Results for crystals of space group P-3m1 that contain oxygen: shear modulus, bulk modulus and longitudinal speed of sound

For this sheet I ran PET-OMAD-S calculations in UPET on 11 crystals of space group P-3m1 that contain oxygen. The table gives the resulting shear modulus, bulk modulus and longitudinal speed of sound.

\begin{tabular}{lrrr}
\hline
crystal & shear modulus (GPa) & bulk modulus (GPa) & longitudinal speed of sound (km/s) \\
\hline
Ag2W3O9 & 95 & 235 & 6.43 \\
WMo2O9 & 117 & 221 & 8.48 \\
Ti3Mo3C2O4 & 100 & 257 & 7.38 \\
La2SeO2 & 38 & 73 & 4.41 \\
CrW2O9 & 104 & 224 & 7.76 \\
La2SO2 & 42 & 94 & 5.08 \\
BaSrO2 & 34 & 78 & 4.60 \\
Sr2CaO3 & 60 & 95 & 6.15 \\
W2MoO9 & 120 & 227 & 7.96 \\
ReW2O9 & 124 & 237 & 7.53 \\
K2W3O9 & 127 & 218 & 7.27 \\
\hline
\end{tabular}

- Crystals with a higher bulk modulus mostly have a higher longitudinal speed of sound as well.
- I note an exception in Ti3Mo3C2O4 and WMo2O9: Ti3Mo3C2O4 has the higher bulk modulus (257 GPa, against 221 GPa for WMo2O9), while its longitudinal speed of sound of 7.38 km/s is lower than the 8.48 km/s of WMo2O9.
- The bulk modulus ranges from 73 GPa for La2SeO2 up to 257 GPa for Ti3Mo3C2O4.
- Split into two groups, the table gives a mean bulk modulus of 227 GPa for the 6 crystals that contain tungsten and 119 GPa for all others.